The following table presents calculated values of the surface energy, mean nearest-neighbour distance and electron affinity for 14 films with (100) faces. The calculations were performed in Quantum ESPRESSO with PBEsol.

| crystal | crystal structure | film | surface energy (J/m²) | mean nearest-neighbour distance (Å) | electron affinity (eV) |
|---|---|---|---|---|---|
| Al2B3N5(100) | C2 | 12.5 Å | 2.5 | 1.5853 | 2.18 |
| TaAs(100) | I4_1md | 3.4 Å | 1.9 | 2.5146 | 4.87 |
| SiO2(100) | P2_1 | 13.1 Å | 1.8 | 1.5895 | 4.75 |
| ZrO2(100) | P4_2/nmc | 5.4 Å | 1.8 | 2.0609 | 2.17 |
| TiPtGe2(100) | Pmn2_1 | 3.7 Å | 1.4 | 2.4664 | 4.23 |
| NbGaO4(100) | C2/m | 11.9 Å | 1.2 | 1.8902 | 4.42 |
| PtGeSe(100) | Pca2_1 | 9.0 Å | 1.1 | 2.4100 | 4.74 |
| YMnO3(100) | Pnma | 8.4 Å | 1.1 | 1.9620 | 4.04 |
| CaMnO3(100) | Pnma | 5.3 Å | 1.0 | 1.8833 | 4.30 |
| YTeF(100) | P4/nmm | 12.2 Å | 0.7 | 2.5205 | 3.70 |
| BaLiTeF(100) | P4/nmm | 8.9 Å | 0.6 | 2.6066 | 1.90 |
| Ga2In3SbAs4(100) | Imm2 | 8.5 Å | 0.5 | 2.5424 | 4.01 |
| Sc2GeTe2Se2(100) | Imm2 | 14.0 Å | 0.3 | 2.6573 | 4.22 |
| HgCdTe2(100) | Pmn2_1 | 9.2 Å | 0.2 | 2.7694 | 4.04 |

On the whole, the mean nearest-neighbour distance is smaller where the surface energy is higher. TaAs(100) departs from this tendency: its surface energy is higher than that of CaMnO3(100) (1.9 J/m² against 1.0 J/m²), yet its mean nearest-neighbour distance is larger (2.5146 Å against 1.8833 Å).